**Maximum atomic spin moment and density of states near the Fermi level across vanadium-doped crystals**

The rows hold 18 vanadium-doped crystals. Their maximum atomic spin moment and density of states near the Fermi level are calculated values, obtained with PBEsol in VASP 6.6.1.

| crystal | crystal structure | defect | max. spin moment of an atom (μB) | DOS within 0.4 eV of the Fermi level (states/eV per atom) |
|---|---|---|---|---|
| CrW2MoN4 | P-3m1 | V-doped, cell of 32 atoms | 0.029 | 0.5 |
| ZrTi5 | P-6m2 | V-doped, cell of 24 atoms | 0.065 | 1.3 |
| TaCo4Mo | F-43m | V-doped, cell of 24 atoms | 0.231 | 1.6 |
| ScN | rock salt | V-doped, cell of 32 atoms | 0.286 | 0.2 |
| TiCo2 | cubic Laves | V-doped, cell of 24 atoms | 0.309 | 1.5 |
| Co3Mo | P6_3/mmc | V-doped, cell of 24 atoms | 0.321 | 0.9 |
| NbS2 | – | V-doped, sheet, cell of 36 atoms | 0.446 | 0.5 |
| TaCo2 | cubic Laves | V-doped, cell of 24 atoms | 0.463 | 1.4 |
| Si2Ge3Sn | P3m1 | V-doped, cell of 24 atoms | 1.229 | 0.2 |
| Sr2RuSnO6 | I4/m | V-doped, cell of 40 atoms | 1.285 | 0.4 |
| Hf3TiN4 | Pm-3m | V-doped, cell of 32 atoms | 1.483 | 0.4 |
| CrIr3 | Cu3Au type | V-doped, cell of 32 atoms | 1.666 | 0.8 |
| RbKWCl6 | F-43m | V-doped, cell of 36 atoms | 1.785 | 0.7 |
| TiAu2 | I4/mmm | V-doped, cell of 27 atoms | 1.817 | 0.7 |
| CrO2 | P4_2/mnm | V-doped, cell of 24 atoms | 2.149 | 0.4 |
| Au5Sn | R32 | V-doped, cell of 24 atoms | 2.265 | 0.4 |
| FeAu7 | I4/mmm | V-doped, cell of 32 atoms | 3.065 | 0.7 |
| Mn2CoNi9 | P4/mmm | V-doped, cell of 48 atoms | 3.279 | 1.1 |

The largest maximum atomic spin moment belongs to V-doped Mn2CoNi9 (3.279 μB), and the smallest maximum atomic spin moment to V-doped CrW2MoN4 (0.029 μB). Density of states near the Fermi level and maximum atomic spin moment show no clear relation in this table.